## Crystals that contain tungsten: Fermi velocity and volume per atom

Below are the Fermi velocity and volume per atom of 9 crystals that contain tungsten, all computed with r2SCAN using VASP 6.6.1.

| crystal | mean Fermi velocity (×10⁵ m/s) | volume per atom (Å³) |
|---|---|---|
| TiWN2 (R-3m) | 6.0 | 9.8 |
| HfWC2 (Pmm2) | 3.2 | 11.6 |
| RuWC2 (P3m1) | 3.3 | 12.3 |
| WC (zinc blende) | 4.6 | 12.8 |
| ZrWC (P3m1) | 2.2 | 14.4 |
| RhW (Pmma) | 5.4 | 14.7 |
| AlW (P4/mmm) | 8.1 | 15.3 |
| WMo2 (I4/mmm) | 7.4 | 15.8 |
| Ti3W (R-3m) | 2.8 | 16.4 |

- The Fermi velocity says little about the volume per atom in this set of crystals.
- Of all entries, AlW has the highest Fermi velocity (8.1 ×10⁵ m/s) and ZrWC the lowest Fermi velocity (2.2 ×10⁵ m/s).
- Crystals that contain carbon (4 in the table) average 3.3 ×10⁵ m/s in Fermi velocity, the rest 5.9 ×10⁵ m/s.